Point defects in crystals that contain germanium and their maximum gap near the Fermi level, change in volume per atom, maximum atomic spin moment and distance to the site's neighbours

The table below covers 9 point defects in crystals that contain germanium. The maximum gap near the Fermi level, change in volume per atom, maximum atomic spin moment and distance to the site's neighbours in it were calculated with r2SCAN, using the unnamed code.

| crystal | crystal structure | defect | max. gap near the Fermi level (eV) | change in volume (%) | max. spin moment of an atom (μB) | mean distance to neighbours (Å) |
|---|---|---|---|---|---|---|
| SiGe | zinc blende | Nb-doped, cell of 54 atoms | 0.266 | 0.952 | 0.69 | 2.5265 |
| SiGeO4 | C2 | Sb-doped, cell of 36 atoms | 2.078 | 1.274 | 0.21 | 1.9673 |
| ZnCu2GeS4 | I-42m | 5% Cl | 0.352 | 1.433 | 0.20 | 2.5332 |
| GeSnSeS3 | P1 | Cl-doped, cell of 36 atoms | 0.750 | 1.586 | 0.16 | 2.6401 |
| Ga4GeO8 | C2/m | P-doped, cell of 39 atoms | 1.232 | 2.247 | 0.44 | 2.2833 |
| CaTiGeO5 | C2/c | Bi-doped, cell of 32 atoms | 1.306 | 2.359 | 0.28 | 2.0895 |
| La2MgGeO6 | R-3 | Bi-doped, cell of 70 atoms | 2.268 | 2.994 | 0.19 | 2.1498 |
| GeO2 | Pbcn | In-doped, cell of 24 atoms | 2.451 | 5.159 | 0.18 | 2.0981 |
| Li2GeO3 | Cmc2_1 | Cl-doped, cell of 36 atoms | 2.627 | 5.480 | 0.15 | 2.3148 |

If you sort by change in volume per atom, you'll see that the maximum gap near the Fermi level mostly goes up along with it, so a larger change in volume per atom tends to come with a larger maximum gap near the Fermi level. If you compare Cl-doped GeSnSeS3 with Sb-doped SiGeO4, it goes against the trend. Cl-doped GeSnSeS3 has the larger change in volume per atom (1.586 % against 1.274 %), and still its maximum gap near the Fermi level (0.750 eV) is smaller than that of Sb-doped SiGeO4 (2.078 eV).